## Work function and density of states near the Fermi level of films that contain nitrogen

Calculated values of the work function and density of states near the Fermi level for 14 films that contain nitrogen are summarized below. The calculations used rev-vdW-DF2 as implemented in CP2K 2026.2. All structures used here were relaxed beforehand with r2SCAN.

```
crystal          crystal structure    film  work function (eV)  DOS within 0.2 eV of the Fermi level (states/eV per atom)
ZrHf5N6(100)                  C2/m  20.3 Å                2.59                                                      0.311
Hf2TiCN2(11-20)               P3m1   9.5 Å                3.54                                                      0.391
TaWN2(11-20)                 P-6m2   7.2 Å                4.83                                                      0.426
Ta2CN(110)                  Cmc2_1  12.4 Å                3.33                                                      0.469
ScBN2(001)                    C2/m   9.8 Å                4.97                                                      0.115
Ta5NbN6(10-10)               P-62m  13.5 Å                4.92                                                      0.300
Ti3CN2(010)                   Cmmm  12.7 Å                3.73                                                      0.370
TaNbCN(11-20)                 P3m1   8.9 Å                4.50                                                      0.546
Hf3N2(11-20)                  R-3m  11.2 Å                3.36                                                      0.446
HfN(10-10)               NiAs type   8.1 Å                3.80                                                      0.350
Zr2AsN(110)                 P4/mmm  10.1 Å                4.04                                                      0.463
WMoN2(11-20)                 P-6m2   7.1 Å                4.73                                                      0.617
HfTi4N4(001)                  I4/m   6.3 Å                2.96                                                      0.410
HfTi3N2(010)                  Amm2   3.5 Å                3.84                                                      0.839
```

Of all entries, ScBN2(001) shows the largest work function and ZrHf5N6(100) the smallest, at 4.97 eV and 2.59 eV respectively. Within this table, the density of states near the Fermi level and the work function show no clear relation. Averaged over the 6 crystals that contain hafnium, the work function is 3.35 eV. For the remaining crystals, the average is 4.38 eV.